### Table of density of states near the Fermi level and work function for films that contain copper

The density of states near the Fermi level and work function in this table rest on calculations with LDA in GPAW and cover 14 films that contain copper. Before these calculations, a relaxation with PBEsol fixed the crystal structures.

\begin{tabular}{lrrrr}
\hline
crystal & crystal structure & film & DOS within 0.2 eV of the Fermi level (states/eV per atom) & work function (eV) \\
\hline
Cu6SnSb(0001) & – & 8 Å, Sb at the surface & 0.374 & 4.7 \\
AlCu6Sn(0001) & – & 8 Å, Al at the surface & 0.468 & 5.0 \\
Al4CuPt(101) & P4/mmm & 13.4 Å & 0.397 & 4.5 \\
BaCu2AsP(101) & – & 8 Å, P at the surface & 0.365 & 4.5 \\
TiCu2(001) & – & 9 Å, Cu at the surface & 0.720 & 4.8 \\
MgCu2O3(100) & Pmmn & 6.0 Å & 0.760 & 4.7 \\
Co2Cu3(001) & Immm & 6.3 Å & 1.369 & 4.0 \\
AlCuAg(100) & C2/m & 13.1 Å & 0.316 & 4.7 \\
CuAuSb(010) & Pmm2 & 14.7 Å & 0.355 & 4.8 \\
Cu2AuSn3(110) & C2/m & 12.4 Å & 0.420 & 4.5 \\
Al2Cu3Sn(100) & – & 11 Å, Sn at the surface & 0.290 & 4.4 \\
YCu(110) & CsCl type & 12.1 Å & 0.741 & 3.5 \\
TiCuSi(001) & – & 9 Å, Si at the surface & 0.728 & 3.7 \\
Ga2Cu(001) & P4/mmm & 5.8 Å & 0.478 & 4.7 \\
\hline
\end{tabular}

Of all entries, Co2Cu3(001) has the highest density of states near the Fermi level (1.369 states/eV per atom) and Al2Cu3Sn(100) the lowest density of states near the Fermi level (0.290 states/eV per atom). In these crystals, the work function does not follow the density of states near the Fermi level in any clear way. Compare TiCu2(001) and TiCuSi(001). Their densities of states near the Fermi level almost agree, 0.720 states/eV per atom against 0.728 states/eV per atom, but their work functions differ clearly, 4.8 eV against 3.7 eV. The mean density of states near the Fermi level is 0.368 states/eV per atom for the 4 crystals that contain aluminium and 0.631 states/eV per atom for all other entries.